## Calculated maximum atomic spin moment and degree of spin polarisation near the Fermi level of crystals of three elements

For 9 crystals of three elements, the maximum atomic spin moment and degree of spin polarisation near the Fermi level were calculated with WC, using FLEUR, and the results are collected in the table. All calculations start from structures that were relaxed earlier with PBE. Mean atomic masses were worked out from the formulas and do not depend on the method of calculation.

| crystal | mean atomic mass (u) | max. spin moment of an atom (μB) | degree of spin polarisation (%) |
|---|---|---|---|
| PdRu4Si (P-6m2) | 90 | 0.6 | 4.95 |
| Al3Co2Ni (P-3m1) | 43 | 0.4 | 8.06 |
| CoRe2Si (F-43m) | 115 | 1.4 | 18.08 |
| VCo2Si (Heusler) | 49 | 1.0 | 36.71 |
| Fe2PdPt (Pmmm) | 103 | 3.0 | 48.44 |
| Fe2Ni3Pt2 (I4/mmm) | 97 | 2.8 | 64.79 |
| Co2NiPt (P4/mmm) | 93 | 1.8 | 66.14 |
| Co2NiCu (I4/mmm) | 60 | 1.7 | 72.79 |
| MnNiSb (half-Heusler) | 78 | 3.7 | 95.13 |

Crystals with a larger maximum atomic spin moment tend to have a higher degree of spin polarisation near the Fermi level as well. Fe2PdPt and Co2NiCu go against this tendency: Fe2PdPt has the larger maximum atomic spin moment (3.0 μB against 1.7 μB), yet its degree of spin polarisation near the Fermi level is lower, 48.44 % against 72.79 %.

A mean degree of spin polarisation near the Fermi level of 19.91 % is found for the 3 crystals that contain silicon, compared with 59.23 % for all others. Of all crystals in the table, MnNiSb has the highest degree of spin polarisation near the Fermi level, at 95.13 %, and PdRu4Si the lowest, at 4.95 %.